Calculated surface energy and mean nearest-neighbour distance of films that contain arsenic

These are my SevenNet-l3i5 results from SevenNet for 9 films that contain arsenic, listing the surface energy and mean nearest-neighbour distance of each.

| crystal | crystal structure | film | surface energy (J/m²) | mean nearest-neighbour distance (Å) |
|---|---|---|---|---|
| BAs(110) | zinc blende | 6.7 Å | 1.1 | 2.0362 |
| Ga3AsPN(11-20) | P3m1 | 3.7 Å | 0.2 | 2.1098 |
| AlGa4AsP4(11-20) | R3m | 3.9 Å | 0.6 | 2.3255 |
| Ga6As5P(010) | Cm | 6.1 Å | 0.6 | 2.4167 |
| GaAl3As4(010) | Cm | 4.0 Å | 0.5 | 2.4278 |
| AlInAsP(11-20) | R3m | 10.3 Å | 0.5 | 2.4566 |
| AlGa2In2As5(11-20) | R3m | 4.2 Å | 0.4 | 2.4808 |
| TaAsP(001) | P2/m | 20.0 Å | 1.9 | 2.5153 |
| Ga2InSb2As(11-20) | P3m1 | 4.4 Å | 0.3 | 2.5797 |

Ga2InSb2As(11-20) has the largest mean nearest-neighbour distance in the table at 2.5797 Å, and BAs(110) has the smallest mean nearest-neighbour distance at 2.0362 Å. For these entries the surface energy and the mean nearest-neighbour distance look unrelated, at least without a clear trend one way or the other.